Formation energy, net spin moment per atom, band gap and volume per atom of crystals of space group R-3m that contain oxygen

This file covers 6 crystals of space group R-3m that contain oxygen. Their formation energy, net spin moment per atom, band gap and volume per atom are results of calculations with LDA in VASP 6.6.1, not measured values.

| crystal | formation energy (eV/atom) | net moment per atom (μB) | band gap (eV) | volume per atom (Å³) |
|---|---|---|---|---|
| FeNi3Ag2O8 | −1.033 | 0.0 | 0.00 | 10.037 |
| VOF | −2.659 | 0.7 | 0.58 | 9.128 |
| Li2FeNi3O8 | −1.567 | 0.0 | 0.00 | 8.833 |
| Cr2CO | −0.717 | 0.4 | 0.00 | 8.446 |
| Mn2CO | −0.647 | 1.3 | 0.00 | 8.430 |
| Fe2CO | −0.432 | 0.9 | 0.00 | 8.217 |

The volume per atom and the formation energy broadly move in opposite directions: where the volume per atom is larger, the formation energy is usually lower. The tendency does not hold for FeNi3Ag2O8 and VOF. Although the volume per atom of FeNi3Ag2O8 is larger (10.037 Å³ compared with 9.128 Å³), its formation energy, −1.033 eV/atom, is higher than that of VOF, −2.659 eV/atom. The mean formation energy is −0.599 eV/atom for the 3 crystals that contain carbon and −1.753 eV/atom for the rest of the table. Fe2CO shows the highest formation energy in the set, −0.432 eV/atom, while VOF shows the lowest, −2.659 eV/atom.